## Computed formation energy, effective electron mass and effective hole mass for a set of crystals of four elements

Here the calculated formation energy, effective electron mass and effective hole mass are shown for 7 crystals of four elements. The values come from r2SCAN calculations carried out in GPAW.

| crystal | formation energy (eV/atom) | electron mass (mₑ) | hole mass (mₑ) |
|---|---|---|---|
| AlGa2In3As6 (Cm) | -0.43 | 0.041 | 0.1 |
| ZnSiAsP (Cc) | -0.34 | 0.349 | 0.2 |
| Mn2CdSe2S (Imm2) | -0.87 | 0.102 | 0.3 |
| AlB2PN2 (I-4m2) | -0.68 | 0.357 | 0.4 |
| CaCdPF (P4/nmm) | -1.94 | 0.259 | 0.5 |
| ScAl4InN6 (C2/m) | -1.15 | 0.608 | 0.5 |
| Na2TaNbSe6 (R3) | -0.89 | 0.530 | 0.8 |

Looking at the formation energy column, ZnSiAsP comes out on top with -0.34 eV/atom and CaCdPF at the bottom with -1.94 eV/atom. In this table, a higher formation energy mostly goes along with a smaller effective hole mass. CaCdPF and Na2TaNbSe6 are one counterexample. The formation energy of Na2TaNbSe6 (-0.89 eV/atom) is higher than that of CaCdPF (-1.94 eV/atom), but the effective hole mass of Na2TaNbSe6 (0.8 mₑ) is larger than that of CaCdPF (0.5 mₑ).